Calculated mean nearest-neighbour distance, minimum direct gap, maximum zone-centre phonon frequency without LO shift and minimum optical phonon frequency of crystals that contain sulfur

Here we have 10 crystals that contain sulfur. For each one the table gives the mean nearest-neighbour distance, minimum direct gap, maximum zone-centre phonon frequency without LO shift and minimum optical phonon frequency. These are calculated values, from vdW-DF-cx runs in SIESTA.

| crystal | mean nearest-neighbour distance (Å) | minimum direct gap (eV) | max. phonon at Γ, no LO shift (cm⁻¹) | min. optical phonon at Γ (cm⁻¹) |
|---|---|---|---|---|
| MgZnSeS (P3m1) | 2.42 | 2.076 | 351 | 71.9 |
| WS2 (R3m) | 2.42 | 1.951 | 431 | 295.1 |
| NaBiS2 (R-3m) | 2.87 | 1.602 | 253 | 105.9 |
| MoTeS (R3m) | 2.54 | 1.313 | 409 | 162.3 |
| Ag3SBr (R3) | 2.58 | 1.025 | 282 | 56.0 |
| Ag3SCl (R3) | 2.54 | 0.984 | 287 | 59.2 |
| NaTaS3 (R3c) | 2.40 | 0.900 | 481 | −43.7 |
| LaBiS2O (P4/nmm) | 2.54 | 0.869 | 497 | 28.8 |
| InS (P6_3/mmc) | 2.55 | 0.737 | 294 | 27.7 |
| TiS3 (P2_1/m) | 2.27 | 0.291 | 524 | 68.1 |

In this set, MgZnSeS has the largest minimum direct gap: 2.076 eV. TiS3 lies at the other end, with 0.291 eV. The minimum direct gap and the minimum optical phonon frequency tend to rise together in this table. A crystal with a larger minimum direct gap will most often have a higher minimum optical phonon frequency. A few may break the pattern.

The trend does not hold for every pair. Compare NaTaS3 with TiS3. The minimum direct gap of NaTaS3 is 0.900 eV, that of TiS3 is 0.291 eV. But the minimum optical phonon frequency of NaTaS3 is lower, at −43.7 cm⁻¹ against 68.1 cm⁻¹. Look also at MgZnSeS and MoTeS. Here MgZnSeS has the larger minimum direct gap of the two, with 2.076 eV against 1.313 eV. Still, its minimum optical phonon frequency of 71.9 cm⁻¹ is lower than the 162.3 cm⁻¹ found for MoTeS. If a phonon frequency here is negative, treat it as imaginary. Imaginary frequencies show that the structure cannot stay stable in the form given.